# Data set on crystals that contain iron: formation energy, bulk modulus and Young's modulus

For 10 crystals that contain iron, the formation energy, bulk modulus and Young's modulus were computed with SevenNet-l3i5 using SevenNet 0.13.0, and the results are collected in the following table.

| crystal | formation energy (eV/atom) | bulk modulus (GPa) | Young's modulus (GPa) |
|---|---|---|---|
| FeCoB2 (P2_1/m) | -0.3967 | 258.6 | 249 |
| Fe2NiRu (P2/m) | 0.0663 | 242.4 | 171 |
| Fe3W (Fm-3m) | -0.0073 | 240.2 | 193 |
| FeCo2Ni (I4/mmm) | -0.0568 | 205.0 | 248 |
| Ta3Nb3Fe7 (R3m) | -0.2099 | 196.8 | 180 |
| Fe3Rh3Si2Ge (P-6) | -0.4496 | 153.3 | 111 |
| Fe5CuPd2N2 (I4/mmm) | -0.1431 | 128.0 | 174 |
| FeOsSb3As (Pm) | -0.0789 | 112.5 | 117 |
| LaFeSe3 (cubic perovskite) | -0.8715 | 70.4 | 54 |
| Mn3FeSb4 (P2/m) | -0.0093 | 45.5 | 80 |

No tendency linking the bulk modulus to the formation energy could be identified from these data. The formation energies range from -0.8715 eV/atom for LaFeSe3 to 0.0663 eV/atom for Fe2NiRu.